**Crystals that contain hydrogen: mean nearest-neighbour distance and band gap**

The table gives mean nearest-neighbour distance and band gap of 13 crystals that contain hydrogen. These are calculated values, obtained with vdW-DF-cx in SIESTA 5.4.2. Mean atomic mass comes from the chemical formula, not from the calculations.

| crystal | mean nearest-neighbour distance (Å) | mean atomic mass (u) | band gap (eV) |
|---|---|---|---|
| In2H2C (I-4m2) | 2.0514 | 48.7 | 0.7 |
| CaH2O2 (P-3m1) | 1.2637 | 14.8 | 4.2 |
| NaLiH2 (P4/mmm) | 2.2595 | 8.0 | 3.8 |
| H2SeO3 (P1) | 1.2327 | 21.5 | 3.8 |
| NaScH2F2 (R3m) | 2.1037 | 18.0 | 3.3 |
| MgH2 (Pbcn) | 1.9240 | 8.8 | 3.7 |
| PHF2 (P2_12_12_1) | 1.5563 | 17.5 | 2.8 |
| Y2H2C (I-4m2) | 2.2006 | 38.4 | 0.4 |
| ZrTiH2 (Pm) | 1.9087 | 35.3 | 0.0 |
| CdAgHCO3 (P-6m2) | 1.6265 | 40.2 | 1.6 |
| KCdHCO3 (P-6m2) | 1.6688 | 30.4 | 1.4 |
| NaH (rock salt) | 2.4399 | 12.0 | 3.9 |
| KBaH3 (cubic perovskite) | 2.5314 | 35.9 | 1.9 |

There is no clear trend between the band gap and the mean nearest-neighbour distance here. KBaH3 has the largest mean nearest-neighbour distance in the table, at 2.5314 Å. H2SeO3 has the smallest, at 1.2327 Å. Some of these crystals exist only on paper. Calculations like these do not show which ones can be made.